# Computed density and minimum direct gap for a set of crystals of three elements

We report the density and minimum direct gap of 7 crystals of three elements. Every value results from a calculation with vdW-DF-cx in SIESTA.

```
crystal                density (g/cm³)  minimum direct gap (eV)
TlBiSe2 (R-3m)                    7.91                     0.20
OsSnS (Pmn2_1)                   10.31                     0.90
SrMgGe (half-Heusler)             3.56                     0.92
Ag3SI (R3)                        6.97                     1.11
SrCdF4 (P4/nmm)                   5.19                     3.90
Na2CO3 (C2/m)                     2.51                     4.22
K2BrCl (R-3m)                     2.38                     4.82
```

A higher density mostly goes with a smaller minimum direct gap in this set. One exception is OsSnS: its density is higher than that of TlBiSe2 (10.31 g/cm³ against 7.91 g/cm³), yet its minimum direct gap is larger (0.90 eV against 0.20 eV). Of all entries, K2BrCl shows the largest minimum direct gap, at 4.82 eV, while TlBiSe2 shows the smallest minimum direct gap, at 0.20 eV.